Crystals of space group P6_3/mmc, with calculated Young's modulus, bulk modulus, band gap and Poisson's ratio

The table listed the Young's modulus, bulk modulus, band gap and Poisson's ratio of 6 crystals of space group P6_3/mmc, calculated with PBE+D3(BJ) in GPAW 26.7.0.

| crystal | Young's modulus (GPa) | bulk modulus (GPa) | band gap (eV) | Poisson's ratio |
|---|---|---|---|---|
| GaTe | 43.10 | 27 | 0.00 | 0.24 |
| HfSe2 | 49.25 | 41 | 0.00 | 0.30 |
| RuSe2 | 49.68 | 55 | 0.00 | 0.35 |
| WSe2 | 108.41 | 58 | 0.85 | 0.19 |
| MoS2 | 110.17 | 63 | 0.76 | 0.21 |
| WS2 | 119.13 | 66 | 0.87 | 0.20 |

The crystals with the larger band gap generally had the lower Poisson's ratio. Not every crystal followed this tendency. WS2, with a band gap of 0.87 eV, had a larger band gap than WSe2 (0.85 eV), yet its Poisson's ratio of 0.20 was higher than the 0.19 of WSe2.